# Calculated work function and surface energy of films with (010) faces

The table below lists the work function and surface energy of 11 films with (010) faces, calculated with PBEsol in VASP.

```
crystal        crystal structure    film  work function (eV)  surface energy (J/m²)
WMoO4(010)                  Cmmm  10.5 Å                 5.2                    1.6
Fe5CoNi2(010)               Cmm2   3.8 Å                 4.9                    2.6
AlNi2As(010)              Pmc2_1  16.7 Å                 4.7                    1.3
Ta3CN2(010)                   Cm   7.4 Å                 4.5                    3.3
Al2Cu(010)                  Cmcm  17.5 Å                 4.5                    1.3
NbAl(010)                   Cmmm  19.3 Å                 4.2                    1.9
TiB(010)                    Pnma   4.6 Å                 3.9                    3.5
Ti2SO(010)                  Imm2   9.2 Å                 3.7                    1.9
TiAl(010)                   C2/m  13.2 Å                 3.5                    2.0
HfTi(010)                     Cm   6.1 Å                 3.3                    2.0
Zr4HfN5(010)                Immm   6.8 Å                 2.2                    1.6
```

Within this set, the surface energy shows no evident dependence on the work function.